Crystals that contain potassium: calculated band gap, volume per atom and density

The following table gives calculated values for the band gap, volume per atom and density of 11 crystals that contain potassium. The calculations were carried out in VASP with PBE. We should point out that the mean atomic mass is simply obtained from the formula and was not calculated.

```json
[
  {"crystal": "KNaTe", "structure": "half-Heusler", "band gap (eV)": 2.02, "volume per atom (Å³)": 39.96, "density (g/cm³)": 2.6, "mean atomic mass (u)": 63.2},
  {"crystal": "K6Br4O", "structure": "R-3c", "band gap (eV)": 1.67, "volume per atom (Å³)": 34.29, "density (g/cm³)": 2.5, "mean atomic mass (u)": 51.8},
  {"crystal": "K6MnCl8", "structure": "Fm-3m", "band gap (eV)": 2.73, "volume per atom (Å³)": 32.93, "density (g/cm³)": 1.9, "mean atomic mass (u)": 38.2},
  {"crystal": "KMg2AsS", "structure": "I-4m2", "band gap (eV)": 1.03, "volume per atom (Å³)": 29.95, "density (g/cm³)": 2.2, "mean atomic mass (u)": 38.9},
  {"crystal": "KAu4GeSn", "structure": "Ima2", "band gap (eV)": 0.00, "volume per atom (Å³)": 23.66, "density (g/cm³)": 10.2, "mean atomic mass (u)": 145.5},
  {"crystal": "K8NbGaO8", "structure": "C2/m", "band gap (eV)": 0.00, "volume per atom (Å³)": 21.06, "density (g/cm³)": 2.6, "mean atomic mass (u)": 33.5},
  {"crystal": "K2CrTlF6", "structure": "Fm-3m", "band gap (eV)": 2.27, "volume per atom (Å³)": 18.76, "density (g/cm³)": 4.0, "mean atomic mass (u)": 44.9},
  {"crystal": "KCuF2", "structure": "P4/mmm", "band gap (eV)": 0.00, "volume per atom (Å³)": 15.88, "density (g/cm³)": 3.7, "mean atomic mass (u)": 35.2},
  {"crystal": "K2CoAgF6", "structure": "Fm-3m", "band gap (eV)": 0.00, "volume per atom (Å³)": 15.69, "density (g/cm³)": 3.8, "mean atomic mass (u)": 35.9},
  {"crystal": "KLiTiN2", "structure": "P-4m2", "band gap (eV)": 1.88, "volume per atom (Å³)": 15.55, "density (g/cm³)": 2.6, "mean atomic mass (u)": 24.4},
  {"crystal": "KCuH3", "structure": "I4/mcm", "band gap (eV)": 0.00, "volume per atom (Å³)": 12.19, "density (g/cm³)": 2.9, "mean atomic mass (u)": 21.1}
]
```

There is a general tendency for the mean atomic mass to be higher where the volume per atom is larger. Not every crystal fits this picture. For K6Br4O the volume per atom is 34.29 Å³, which is larger than the 23.66 Å³ of KAu4GeSn, but for KAu4GeSn the mean atomic mass is 145.5 u, and that of K6Br4O, 51.8 u, is lower. K6MnCl8 and K2CrTlF6 likewise do not follow the pattern. Of the two, K6MnCl8 has the larger volume per atom (32.93 Å³, compared with 18.76 Å³ for K2CrTlF6). Its mean atomic mass, however, is lower, with 38.2 u for K6MnCl8 and 44.9 u for K2CrTlF6.

Measured band gaps are usually larger than those calculated with PBE.